Films that contain tungsten: surface energy, work function, density of states near the Fermi level and mean nearest-neighbour distance

The following table collects surface energy, work function, density of states near the Fermi level and mean nearest-neighbour distance for 8 films that contain tungsten. These are calculated values, obtained with PBE using CP2K.

```
crystal       crystal structure    film  surface energy (J/m²)  work function (eV)  DOS within 0.2 eV of the Fermi level (states/eV per atom)  mean nearest-neighbour distance (Å)
TiWN2(10-10)              P-3m1   4.9 Å                    1.9               4.267                                                       0.52                               2.0472
WMo2(010)                  Fmmm   6.7 Å                    3.0               4.781                                                       0.94                               2.6829
WP2(010)                 Cmc2_1  16.7 Å                    1.4               4.990                                                       0.32                               2.2875
TaAgW3(010)                  Cm   9.1 Å                    2.5               4.844                                                       0.84                               2.6843
WO2(110)               P4_2/mnm  10.5 Å                    1.7               4.978                                                       0.36                               1.9514
W2Mo(001)                  Fmmm  13.5 Å                    3.3               4.866                                                       0.62                               2.6961
WSiGe(100)                 I4mm   6.5 Å                    2.3               4.777                                                       0.76                               2.5935
ReW2(001)                  Fmmm  13.3 Å                    3.4               5.040                                                       0.93                               2.6757
```

The density of states near the Fermi level of WMo2(010), 0.94 states/eV per atom, is the highest in the table, while that of WP2(010), 0.32 states/eV per atom, is the lowest. Crystals with a higher density of states near the Fermi level tend to have a higher surface energy as well. TaAgW3(010) and W2Mo(001) are one example that goes against this tendency. TaAgW3(010) has the higher density of states near the Fermi level (0.84 states/eV per atom against 0.62 states/eV per atom), but its surface energy is lower: 2.5 J/m² against 3.3 J/m².